# Crystals of space group Amm2: band gap and volume per atom

Using the unnamed code with r2SCAN+rVV10, we calculated the band gap and volume per atom of 10 crystals of space group Amm2. The table summarises these values.

```
crystal,band gap (eV),volume per atom (Å³)
Ba2ZrTiO6,3.2,13.930
Al3NiCuRh,0.0,12.955
Sr2ZrTiO6,3.2,13.183
SrNb6O16,2.2,12.814
BaTiO3,2.6,12.832
Li12Sc4SO11,0.3,11.604
MnCdCu4Sn2S8,0.2,20.484
BaNb6O16,2.1,13.091
PbSnS2,0.7,24.744
Ba2TaBiO6,0.8,16.589
```

For the volume per atom, the two extremes are PbSnS2, at 24.744 Å³, and Li12Sc4SO11, at 11.604 Å³. The band gap does not follow the volume per atom in any clear way across this table. The 7 crystals that contain oxygen have a mean volume per atom of 13.435 Å³, while the others have a mean of 19.394 Å³.